For 14 point defects in crystals that contain lanthanum, the density of states near the Fermi level, defect formation energy and maximum shift of a host atom below were calculated with r2SCAN in the unnamed code.

```
crystal,crystal structure,defect,DOS within 0.4 eV of the Fermi level (states/eV per atom),defect formation energy (eV),max. shift of a host atom (Å)
La4Cu3Bi8,P-4m2,"Cu vacancy (site 1 of 3), cell of 29 atoms",0.40,-0.200,0.1
LaScPd6,P4/mmm,"Sc-on-La antisite, cell of 32 atoms",0.46,-0.102,0.1
LaAs,rock salt,"As vacancy, cell of 31 atoms",0.27,0.070,0.1
CaLaSn,P6_3/mmc,"Sn-on-Ca antisite, cell of 36 atoms",0.61,0.281,0.4
Ca3La3Pb2,R-3m,"La vacancy, cell of 31 atoms",0.76,0.966,0.4
LaBC,I4mm,"C vacancy, cell of 23 atoms",0.37,1.164,1.3
LaH2,fluorite,"H vacancy, cell of 47 atoms",0.34,1.548,0.1
La2CdNiSb4,P-4m2,"Ni-on-Sb antisite (site 2 of 3), cell of 32 atoms",0.51,1.641,0.3
LaGa3Cu,I4mm,"Ga vacancy (5-fold site), cell of 24 atoms",0.37,1.869,0.2
LaY,R3m,"La vacancy (site 2 of 3), cell of 23 atoms",1.52,2.054,0.1
LaCu2Ge2,I4/mmm,"La-on-Cu antisite, cell of 25 atoms",0.28,2.541,0.3
La2CuIr4Si3,P-4m2,"Ir vacancy (site 1 of 3), cell of 29 atoms",0.53,2.823,0.1
La2BiTe,I4_1/amd,"La interstitial, cell of 33 atoms",0.58,3.971,0.3
LaSi2,I4_1/amd,"Si interstitial, cell of 31 atoms",0.43,4.275,0.5
```

The density of states near the Fermi level does not follow the defect formation energy in any clear way here. The La vacancy in LaY has the highest density of states near the Fermi level in the table (1.52 states/eV per atom), and the As vacancy in LaAs has the lowest (0.27 states/eV per atom).